## Calculated mean nearest-neighbour distance, formation energy and density of crystals that contain yttrium

This table gives 14 crystals that contain yttrium and their mean nearest-neighbour distance, formation energy and density. All values come from LDA calculations run in GPAW 26.7.0.

```
crystal,mean nearest-neighbour distance (Å),formation energy (eV/atom),density (g/cm³)
LaYTa2O8 (C2),1.96,-3.6129,8.0
YGaO3 (R32),2.05,-2.9462,5.9
YHfC2 (R-3m),2.34,-0.5210,8.9
Y4ZrHfSi2O14 (Cm),1.84,-3.6615,4.9
Y6ScInN8 (C2/m),2.34,-1.8302,6.3
YGa2 (P6/mmm),2.63,-0.7262,6.4
La2YScO6 (P4/mmm),2.19,-3.5056,6.1
Cs2YAsSe (P-6m2),3.07,-0.6966,4.3
La3Y3Nb2O14 (C2),2.08,-3.6930,6.2
Y2ScAlN4 (P-42m),2.03,-1.6347,4.4
YTaGe2O6 (Fm-3m),2.15,-2.1909,6.3
YTiGe (P4/nmm),2.77,-0.7734,5.9
YInO3 (R32),2.15,-2.8705,6.4
YScN2 (P4/mmm),2.31,-2.1090,5.4
```

The table shows a tendency. The larger the mean nearest-neighbour distance, the higher the formation energy, in most cases. The tendency does not hold for La2YScO6 and Y2ScAlN4. The mean nearest-neighbour distance of La2YScO6 is larger: 2.19 Å against 2.03 Å. But its formation energy is lower: −3.5056 eV/atom against −1.6347 eV/atom.